### Values of density and formation energy for crystals that contain titanium

The table lists 9 crystals that contain titanium together with their density and formation energy. All values were calculated with PET-OMAD-S in UPET.

```
crystal     structure  density (g/cm³)  formation energy (eV/atom)
TiSi        NiAs type             4.32                      -0.576
HfTiSi4N8          Pm             4.53                      -1.231
Ti3Sn3N8          P-6             4.81                      -0.594
TiNbSi4          Amm2             4.92                      -0.609
HfTi7Si8         Pmmm             5.28                      -0.601
Zr2Ti2SiGe       C2/m             5.95                      -0.739
TiSn        NiAs type             6.47                      -0.169
ZrTiGe2          Cmmm             6.91                      -0.593
TiZnIr2       Heusler            14.92                      -0.690
```

The highest formation energy in this set belongs to TiSn, and the lowest formation energy belongs to HfTiSi4N8. Their values are -0.169 eV/atom and -1.231 eV/atom. We find no clear trend connecting density and formation energy for these crystals.